Table of density, volume per atom and lattice parameter b for crystals of space group P1 that contain tellurium

Below are the density, volume per atom and lattice parameter b of 6 crystals of space group P1 that contain tellurium. The calculations used PET-MAD-S 1.6 as implemented in UPET.

| crystal | density (g/cm³) | volume per atom (Å³) | b (Å) |
|---|---|---|---|
| Zn4Cd8Te4Se3S5 | 5.274 | 27.1 | 8.49 |
| In2CdTe4 | 5.606 | 36.1 | 7.76 |
| ZnAu2GeTe2Se2 | 7.137 | 27.5 | 6.59 |
| ZnCu2GeTe2Se2 | 5.763 | 24.4 | 5.83 |
| ZnAg2GeTe2Se2 | 5.767 | 27.6 | 6.21 |
| Cd12TeSeS10 | 4.929 | 26.3 | 8.44 |

The lattice parameter b ranges from 5.83 Å for ZnCu2GeTe2Se2 to 8.49 Å for Zn4Cd8Te4Se3S5. There is a tendency for the lattice parameter b to be smaller when the density is higher.

ZnAu2GeTe2Se2 and ZnCu2GeTe2Se2 run counter to this tendency. The density of ZnAu2GeTe2Se2 (7.137 g/cm³) exceeds that of ZnCu2GeTe2Se2 (5.763 g/cm³), whereas the lattice parameter b of ZnAu2GeTe2Se2 (6.59 Å) is larger than that of ZnCu2GeTe2Se2 (5.83 Å). Down the group, the lattice parameter b rises without a break: ZnCu2GeTe2Se2 5.83 Å, ZnAg2GeTe2Se2 6.21 Å, ZnAu2GeTe2Se2 6.59 Å.